## Volume per atom and minimum optical phonon frequency of crystals that contain aluminium

The volume per atom and minimum optical phonon frequency shown here were calculated for 14 crystals that contain aluminium with UPET 0.3.1 at the PET-MAD-S 1.6 level.

| crystal | structure | volume per atom (Å³) | min. optical phonon at Γ (cm⁻¹) |
|---|---|---|---|
| AlCd2AuSe4 | I-42m | 26.440 | -36.8 |
| AlGa4Sb4N | Cm | 24.662 | -103.2 |
| GaAl3As4 | Amm2 | 22.895 | 66.4 |
| LaAl3Cu | I4mm | 19.538 | 98.2 |
| AlIn2SbN2 | I-4m2 | 18.299 | -65.0 |
| ZrHfAl4 | F-43m | 17.169 | 146.6 |
| Ti2AlCu | Pmmm | 14.867 | 156.1 |
| AlGaCu6F12 | R-3m | 13.704 | -104.1 |
| Y6AlInN8 | C2/m | 13.590 | -126.2 |
| TiAlWC | P-6m2 | 13.367 | 65.8 |
| AlGaAg2O4 | P-3m1 | 11.501 | 38.7 |
| Sc3AlN4 | P4/mmm | 10.619 | -79.8 |
| AlWO4 | C2/m | 9.909 | 162.9 |
| Al3GaB2N6 | P3m1 | 9.123 | 104.8 |

Minimum optical phonon frequency and volume per atom do not appear to be linked in any clear way here. The 5 crystals that contain nitrogen have a mean minimum optical phonon frequency of -53.9 cm⁻¹, the others one of 66.0 cm⁻¹. The minimum optical phonon frequency hardly separates GaAl3As4 (66.4 cm⁻¹) from TiAlWC (65.8 cm⁻¹), while the volume per atom does, with 22.895 Å³ against 13.367 Å³. At 162.9 cm⁻¹, the minimum optical phonon frequency of AlWO4 is the highest in the table. At -126.2 cm⁻¹, that of Y6AlInN8 is the lowest. Any negative value among the phonon frequencies marks an imaginary mode, which indicates that the structure is not stable in this arrangement.